Elastic constant C12 and density of states near the Fermi level for a set of crystals of the Cu3Au type

Below, 13 crystals of the Cu3Au type are listed together with their elastic constant C12 and density of states near the Fermi level. All values were obtained from calculations with PBEsol in VASP 6.6.1.

```
crystal	C12 (GPa)	DOS within 0.2 eV of the Fermi level (states/eV per atom)
NiPt3	222	1.59
Co3Rh	180	1.39
Mg3Sc	44	0.90
ZrRh3	184	0.89
CaCd3	38	0.56
HfAl3	73	0.44
ZrAl3	69	0.44
Al3Cu	62	0.35
NbZn3	101	0.34
Be3Ni	145	0.31
Al3Rh	113	0.31
Ag3Hg	99	0.26
LaPd3	100	0.24
```

Values of density of states near the Fermi level extend from 0.24 states/eV per atom, calculated for LaPd3, up to 1.59 states/eV per atom, calculated for NiPt3. No consistent connection is found here between density of states near the Fermi level and elastic constant C12. Although the density of states near the Fermi level is almost equal for Mg3Sc (0.90 states/eV per atom) and ZrRh3 (0.89 states/eV per atom), the elastic constant C12 differs markedly, being 44 GPa and 184 GPa respectively.